Below are 12 films that contain yttrium. For each one the table gives the surface energy, band gap and work function, as calculated with PBEsol in VASP.

```json
[
  {"crystal": "YNi(001)", "crystal structure": "Pnma", "film": "13.5 Å", "surface energy (J/m²)": 1.452, "band gap (eV)": 0.0, "work function (eV)": 3.1},
  {"crystal": "Y2Al3SiSn(010)", "crystal structure": "Cm", "film": "8.2 Å", "surface energy (J/m²)": 1.244, "band gap (eV)": 0.0, "work function (eV)": 4.0},
  {"crystal": "YRu2P2(100)", "crystal structure": "I4/mmm", "film": "8.0 Å", "surface energy (J/m²)": 2.143, "band gap (eV)": 0.0, "work function (eV)": 4.3},
  {"crystal": "YGa3(0001)", "crystal structure": "P6_3/mmc", "film": "4.5 Å", "surface energy (J/m²)": 1.038, "band gap (eV)": 0.0, "work function (eV)": 3.8},
  {"crystal": "YB2C2(101)", "crystal structure": "P4/mbm", "film": "10.2 Å", "surface energy (J/m²)": 2.116, "band gap (eV)": 0.0, "work function (eV)": 3.5},
  {"crystal": "YSb(001)", "crystal structure": "rock salt", "film": "6.1 Å", "surface energy (J/m²)": 0.631, "band gap (eV)": 0.0, "work function (eV)": 4.0},
  {"crystal": "YPtSb(110)", "crystal structure": "half-Heusler", "film": "11.5 Å", "surface energy (J/m²)": 1.317, "band gap (eV)": 0.0, "work function (eV)": 3.7},
  {"crystal": "YAl2GaN4(010)", "crystal structure": "C2/m", "film": "7.7 Å", "surface energy (J/m²)": 2.290, "band gap (eV)": 0.0, "work function (eV)": 4.2},
  {"crystal": "YIn3(111)", "crystal structure": "Cu3Au type", "film": "10.5 Å", "surface energy (J/m²)": 0.821, "band gap (eV)": 0.0, "work function (eV)": 4.0},
  {"crystal": "YMgRu(010)", "crystal structure": "Cmcm", "film": "4.5 Å", "surface energy (J/m²)": 1.446, "band gap (eV)": 0.0, "work function (eV)": 3.5},
  {"crystal": "Y2Al3As2(001)", "crystal structure": "C2/m", "film": "21.0 Å", "surface energy (J/m²)": 0.684, "band gap (eV)": 0.0, "work function (eV)": 3.7},
  {"crystal": "YSc(11-20)", "crystal structure": "WC type", "film": "6.9 Å", "surface energy (J/m²)": 1.147, "band gap (eV)": 0.0, "work function (eV)": 3.0}
]
```

At the top end of the surface energy range sits YAl2GaN4(010) with 2.290 J/m², and at the bottom end sits YSb(001) with 0.631 J/m². In this table, surface energy and work function show no clear relation to each other.